## Table of ionisation energy and band gap: films that contain gallium

Listed below are 13 films that contain gallium with their ionisation energy and band gap. All values were calculated with r2SCAN+rVV10, using VASP. The structures had been relaxed beforehand with r2SCAN.

| crystal | crystal structure | film | ionisation energy (eV) | band gap (eV) |
|---|---|---|---|---|
| Al2GaN3(11-20) | P-3m1 | 8.7 Å | 4.9 | 0.9 |
| GaInAsN(11-20) | P3m1 | 7.5 Å | 5.3 | 0.8 |
| GaIn2Sb3(010) | Imm2 | 6.8 Å | 4.7 | 0.2 |
| Ga2SbAs(11-20) | P3m1 | 8.3 Å | 5.2 | 1.3 |
| GaBN2(11-20) | P3m1 | 7.2 Å | 5.4 | 2.4 |
| Ga3AsN2(110) | Cmc2_1 | 10.3 Å | 5.7 | 1.5 |
| Ga2O3(0001) | R-3c | 6.7 Å | 7.3 | 3.7 |
| AlGaS3(010) | Cc | 12.8 Å | 6.7 | 2.5 |
| Ga2AsN(11-20) | R3m | 5.4 Å | 5.2 | 0.6 |
| Ga2PN(11-20) | R3m | 7.0 Å | 5.5 | 1.3 |
| AlGa2As3(11-20) | P3m1 | 10.0 Å | 5.3 | 1.1 |
| Ga2InSb3(100) | I-4m2 | 8.8 Å | 4.7 | 0.7 |
| GaAlAs2(11-20) | R3m | 4.0 Å | 5.7 | 2.1 |

A higher ionisation energy tends to go with a larger band gap, though not in every case. Not every pair follows the tendency. GaInAsN(11-20) has a higher ionisation energy than Ga2SbAs(11-20) (5.3 eV and 5.2 eV), but its band gap is smaller (0.8 eV and 1.3 eV).

Ga2O3(0001) has the largest band gap in the table, at 3.7 eV, and GaIn2Sb3(010) the smallest, at 0.2 eV. Taking the 3 crystals that contain indium, the band gap averages 0.6 eV, against 1.7 eV for the remainder. The ionisation energy hardly differs between GaInAsN(11-20) and GaBN2(11-20), 5.3 eV and 5.4 eV. Their band gap does: 0.8 eV and 2.4 eV.